The following table summarizes the mean nearest-neighbour distance, band gap and density of 6 crystals of four elements, as calculated with CP2K at the PBE level.

```
crystal            mean nearest-neighbour distance (Å)  band gap (eV)  density (g/cm³)
Li2HfMoO6 (C2)                                  1.9740          2.649             5.08
CsLuSn2O6 (I-42m)                               2.2285          0.308             7.49
YCuTeO (Pmm2)                                   2.3017          0.000             5.73
LaCuSeO (P4/nmm)                                2.4691          1.437             6.62
Ga2In2Sb3P (Amm2)                               2.6371          0.000             5.12
ZrRuSi2Ge2 (C2)                                 2.6568          0.000             6.90
```

In most cases, the band gap is smaller where the mean nearest-neighbour distance is larger. Contrary to this tendency, LaCuSeO has a larger mean nearest-neighbour distance than CsLuSn2O6 (2.4691 Å against 2.2285 Å), while its band gap is larger (1.437 eV against 0.308 eV).

As is common for PBE, the calculated volumes tend to be slightly too large and the densities slightly too low. These calculations do not reveal whether each of the crystals can be produced. Several of them have so far been described only on paper.